## Density of states near the Fermi level and mean nearest-neighbour distance of films that contain carbon

In this section I turn to 12 films that contain carbon. Their density of states near the Fermi level and mean nearest-neighbour distance, as listed below, come from calculations with PBEsol that I carried out in VASP.

| crystal | crystal structure | film | DOS within 0.2 eV of the Fermi level (states/eV per atom) | mean nearest-neighbour distance (Å) |
|---|---|---|---|---|
| Y4Sc2C3(10-11) | – | 9 Å, Sc at the surface | 0.99 | 2.31 |
| V2SiC(11-20) | R-3m | 5.7 Å | 0.84 | 2.09 |
| TiMoC(11-20) | P3m1 | 7.5 Å | 0.76 | 2.04 |
| TaMoC2(11-20) | P-6m2 | 4.4 Å | 0.67 | 2.08 |
| V2CO(11-20) | R-3m | 8.8 Å | 0.65 | 1.97 |
| ZrMoC2(001) | – | 9 Å, Mo at the surface | 0.55 | 2.11 |
| LiB2C4(010) | Amm2 | 7.9 Å | 0.45 | 1.55 |
| Si4GeC3(010) | Cm | 4.8 Å | 0.32 | 1.91 |
| ZrHf2C3(001) | Immm | 19.6 Å | 0.28 | 2.27 |
| Hf3C2N(110) | I4/mmm | 4.6 Å | 0.26 | 2.19 |
| HfC(001) | – | 12 Å, Hf at the surface | 0.15 | 2.26 |
| SiC(100) | Pmma | 9.0 Å | 0.11 | 1.77 |

The mean nearest-neighbour distance gives little indication of the density of states near the Fermi level here. The two do not appear to be related in any clear way. If I take only the 3 crystals that contain hafnium, the mean density of states near the Fermi level comes to 0.23 states/eV per atom. The remaining crystals give a mean of 0.59 states/eV per atom.